The table below lists the calculated density, formation energy and volume per atom of 12 crystals of space group Ama2, obtained with MACE-MPA-0 in MACE. Mean atomic masses need no calculation of this kind, since they follow from the formula.

```
crystal,density (g/cm³),mean atomic mass (u),formation energy (eV/atom),volume per atom (Å³)
TaW3,18.231,183.1,0.06,16.68
W3Mo,16.658,161.9,0.14,16.14
Ag2GePbTe4,6.531,125.7,-0.14,31.97
SnPb2Se4,6.484,121.3,-0.45,31.06
CdCu2GeTe4,5.666,102.8,-0.16,30.13
TaNbC2,10.539,74.5,-0.23,11.73
Ga4TeSeS2,4.642,68.7,-0.39,24.57
CuAg2AsS4,4.663,60.3,-0.04,21.48
Zn2GaAgS4,4.252,54.6,-0.62,21.31
KLi2AuO2,5.002,47.0,-1.19,15.60
MgZnO2,3.942,30.4,-2.15,12.81
CaCO3,2.587,20.0,-2.41,12.85
```

The density ranges from 2.587 g/cm³ for CaCO3 up to 18.231 g/cm³ for TaW3. As a rule, though not without exceptions, a higher mean atomic mass goes together with a higher density in this table.

Compare SnPb2Se4 with TaNbC2. With 121.3 u against 74.5 u, SnPb2Se4 has the higher mean atomic mass, and still its density is lower: 6.484 g/cm³ against 10.539 g/cm³. Although its atoms are heavier, SnPb2Se4 is the less dense of the two. The reason is that they take up more room: the volume per atom is 31.06 Å³ for SnPb2Se4 against 11.73 Å³ for TaNbC2, and density is the mean atomic mass divided by the volume per atom. Splitting the table helps. For the 3 crystals that contain oxygen, the mean density is 3.844 g/cm³, and for the remaining ones it is 8.630 g/cm³.